### Crystals that contain scandium: Poisson's ratio, bulk modulus and formation energy

This table holds calculated values of Poisson's ratio, bulk modulus and formation energy for 13 crystals that contain scandium. The calculations used r2SCAN and were run in the unnamed plane-wave code.

```
crystal	structure	Poisson's ratio	bulk modulus (GPa)	formation energy (eV/atom)
ScNbB4	P6/mmm	0.12	243	-0.9496
Y2Sc5GaN8	P4/mmm	0.21	197	-1.7911
ScAl2InO6	R3	0.26	193	-3.0251
Sc7Ga5Ge6O30	P1	0.32	161	-2.6080
Sc2GeO5	C2/c	0.31	154	-3.1277
Sc2AlIn3N6	Cm	0.33	152	-0.8904
ScN	zinc blende	0.35	150	-1.8533
Sc4PdPt3Sb4	P-43m	0.29	120	-1.2749
Sc4Au4Ge3Sn	P-43m	0.31	106	-0.7951
Y3ScPt4Bi4	P-43m	0.30	100	-1.1447
Sc2AlCo	P4/mmm	0.26	85	-0.4576
Sc3Tl	Cu3Au type	0.31	64	-0.2409
MgSc	CsCl type	0.24	52	-0.0566
```

The formation energy spans from -3.1277 eV/atom for Sc2GeO5 to -0.0566 eV/atom for MgSc. The table shows a tendency for the formation energy to drop as the bulk modulus rises. Compare ScNbB4 and Sc2GeO5: the bulk modulus is 243 GPa for ScNbB4 and 154 GPa for Sc2GeO5, while the formation energy is -0.9496 eV/atom and -3.1277 eV/atom. Against the tendency, the formation energy of ScNbB4 is higher. Crystals that contain oxygen (3 in the table) reach a mean formation energy of -2.9203 eV/atom, compared with -0.9454 eV/atom for the rest. With bulk moduli of 154 GPa and 152 GPa, Sc2GeO5 and Sc2AlIn3N6 are close in bulk modulus. Their formation energies differ clearly, at -3.1277 eV/atom and -0.8904 eV/atom.

Whether each of these crystals can actually be made is not settled by such calculations, and some are known only on paper.